**Crystals that contain selenium: band gaps**

For 6 crystals that contain selenium, I ran rSCAN calculations in GPAW and collected the band gaps in the table below. These runs start from structures that had already been relaxed with r2SCAN+rVV10. The mean atomic mass follows from the formula alone and was not computed.

\begin{tabular}{lrrr}
\hline
crystal & structure & mean atomic mass (u) & band gap (eV) \\
\hline
MoSe2 & P6\_3/mmc & 84.63 & 1.0 \\
GeSnTeSe & Pm & 99.48 & 0.6 \\
Ge2TeSe & P2\_1/m & 87.96 & 0.3 \\
WMoSe6 & Amm2 & 94.20 & 0.0 \\
WSe3 & Cmcm & 105.19 & 0.0 \\
MoSe3 & Cmcm & 83.22 & 0.0 \\
\hline
\end{tabular}

I could not find a consistent link between the band gap and the mean atomic mass in these data.